For 12 crystals of space group Pmmm, we collect here the formation energy and density of states near the Fermi level as calculated with PBEsol using GPAW. The mean atomic mass is included for reference. It follows from the formula and is not an outcome of the calculations.

```
crystal    formation energy (eV/atom)  mean atomic mass (u)  DOS within 0.2 eV of the Fermi level (states/eV per atom)
MgTiB4                        -0.5591                    19                                                      0.306
YVB4                          -0.6181                    31                                                      0.244
Ti2NbVSi4                     -0.4823                    44                                                      0.606
TiNbV2Si4                     -0.4334                    44                                                      0.675
Y2PCl2F                       -2.0677                    50                                                      0.210
YTaB4                         -0.7558                    52                                                      0.117
FeNi2                         -0.0432                    58                                                      1.013
Ti2ZnSn                       -0.2972                    70                                                      0.766
TiCoRuMo                      -0.1208                    76                                                      1.238
Ru3Mo                          0.0742                   100                                                      0.965
CoNiIrMo                      -0.0922                   101                                                      1.124
HfTaSi2                       -0.3989                   104                                                      0.500
```

Among these crystals, TiCoRuMo has the highest density of states near the Fermi level at 1.238 states/eV per atom, while YTaB4 has the lowest at 0.117 states/eV per atom. Looking down the table, the crystals with a higher formation energy mostly show a higher density of states near the Fermi level as well.

Not every crystal follows this pattern. Compare Ru3Mo and TiCoRuMo, whose formation energy values are 0.0742 eV/atom and -0.1208 eV/atom, respectively. Although the formation energy of Ru3Mo is higher, its density of states near the Fermi level (0.965 states/eV per atom) is lower than that of TiCoRuMo (1.238 states/eV per atom). Of the crystals in the table, 3 contain molybdenum. Their mean density of states near the Fermi level is 1.109 states/eV per atom, against 0.493 states/eV per atom for the others.